For 7 crystals that contain barium, the mean nearest-neighbour distance and density given here were obtained from MACE-MPA-0 calculations carried out with MACE. The mean atomic mass needs no calculation of the crystal and is obtained from the formula alone.

| crystal | mean nearest-neighbour distance (Å) | mean atomic mass (u) | density (g/cm³) |
|---|---|---|---|
| BaSrHfSnO6 (Pmmm) | 2.25 | 61.8 | 7.15 |
| BaSrO2 (P4/mmm) | 2.70 | 64.2 | 5.38 |
| BaLi2Si (Pmmn) | 2.87 | 44.8 | 2.99 |
| BaSrSn (Imm2) | 3.49 | 114.6 | 4.41 |
| BaZrN2 (R-3m) | 2.43 | 64.1 | 6.60 |
| BaHBr (P4/nmm) | 2.92 | 72.7 | 4.71 |
| BaHf2PbS6 (P4/mmm) | 2.68 | 89.4 | 6.05 |

Of all the crystals in the table, BaSrSn shows the largest mean nearest-neighbour distance (3.49 Å) and BaSrHfSnO6 the smallest (2.25 Å). In general, a higher density goes along with a smaller mean nearest-neighbour distance in this set. BaSrSn and BaLi2Si go against this: BaSrSn has the higher density of the two (4.41 g/cm³ against 2.99 g/cm³), yet its mean nearest-neighbour distance is larger (3.49 Å against 2.87 Å).